**Crystals that contain antimony: minimum optical phonon frequency, Young's modulus and mean nearest-neighbour distance**

Each row gives the minimum optical phonon frequency, Young's modulus and mean nearest-neighbour distance of one of 7 crystals that contain antimony, as calculated with PET-OMAD-S in UPET.

```
crystal      structure  min. optical phonon at Γ (cm⁻¹)  Young's modulus (GPa)  mean nearest-neighbour distance (Å)
Ba2GaSbO6       P4/mmm                            99.71                    222                               2.1402
TaNb3Sb2As2         Cm                            89.11                    182                               2.6409
Al2In2SbP3        Cmm2                            48.74                     79                               2.4671
Ga4InSb2As3         Cm                            46.36                     74                               2.5133
Li2CuSb       P6_3/mmc                          −104.94                     72                               2.6332
BaSrPd4Sb4        C2/m                            38.09                     60                               2.7774
Mg3Sb2           P-3m1                            75.02                     51                               2.8719
```

- Of all entries, Ba2GaSbO6 has the highest Young's modulus, at 222 GPa, and Mg3Sb2 the lowest, at 51 GPa.
- The tendency is clear but not strict: a larger mean nearest-neighbour distance usually means a lower Young's modulus.
- An exception: TaNb3Sb2As2, with mean nearest-neighbour distance 2.6409 Å, has a Young's modulus of 182 GPa, while Ga4InSb2As3, with mean nearest-neighbour distance 2.5133 Å, has 74 GPa. So TaNb3Sb2As2 has the larger mean nearest-neighbour distance, but its Young's modulus is higher.
- The mean nearest-neighbour distance hardly separates TaNb3Sb2As2 (2.6409 Å) from Li2CuSb (2.6332 Å). Their Young's modulus does: 182 GPa against 72 GPa.

Negative entries in the phonon table denote imaginary frequencies. An imaginary frequency shows that the structure is not stable in this form.